## Films that contain oxygen: ionisation energy, electron affinity and surface energy

The table below lists the ionisation energy, electron affinity and surface energy of 17 films that contain oxygen, all calculated with r2SCAN+D3(BJ) in the unnamed plane-wave code.

| crystal | crystal structure | film | ionisation energy (eV) | electron affinity (eV) | surface energy (J/m²) |
|---|---|---|---|---|---|
| CuScO2(11-20) | P6_3/mmc | 6.5 Å | 4.32 | 1.80 | 1.36 |
| AlCuO2(10-10) | P6_3/mmc | 12.3 Å | 4.81 | 3.06 | 1.43 |
| BaBiClO2(100) | Cmcm | 8.7 Å | 4.82 | 2.68 | 1.09 |
| Na2Be2O3(001) | P2_1/c | 12.3 Å | 4.91 | 1.16 | 1.19 |
| RbSrCO3F(11-20) | P-6m2 | 13.2 Å | 5.57 | 1.25 | 0.60 |
| LaScO3(100) | Pnma | 11.5 Å | 5.84 | 1.79 | 1.48 |
| ZrHfO4(100) | Pmmn | 3.6 Å | 6.41 | 2.23 | 1.26 |
| Ag2SeO4(001) | Fddd | 9.4 Å | 6.58 | 5.33 | 0.50 |
| ZrSO(100) | P4/nmm | 3.6 Å | 6.69 | 4.30 | 0.65 |
| ScAlO3(11-20) | R3c | 5.1 Å | 6.72 | 2.55 | 1.84 |
| KClO3(11-20) | R3m | 11.4 Å | 6.73 | 1.00 | 0.27 |
| ZrO2(101) | P4_2/nmc | 14.7 Å | 7.07 | 2.89 | 1.49 |
| SiO2(001) | rutile | 4.0 Å | 7.25 | 4.37 | 3.48 |
| HfO2(001) | P2_1/c | 10.5 Å | 7.49 | 2.80 | 1.95 |
| LiNbO3(10-11) | R-3 | 8.7 Å | 7.62 | 3.52 | 1.07 |
| CdSO4(100) | Pmn2_1 | 16.3 Å | 7.92 | 4.26 | 0.62 |
| SiGeO4(010) | Cmmm | 6.1 Å | 8.33 | 4.96 | 1.24 |

- The surface energy is highest for SiO2(001), at 3.48 J/m², and lowest for KClO3(11-20), at 0.27 J/m².
- In this table, the surface energy and the electron affinity show no clear relation to each other.
- The surface energy hardly differs between ZrHfO4(100) (1.26 J/m²) and SiGeO4(010) (1.24 J/m²). Their electron affinities, however, are quite different, 2.23 eV against 4.96 eV.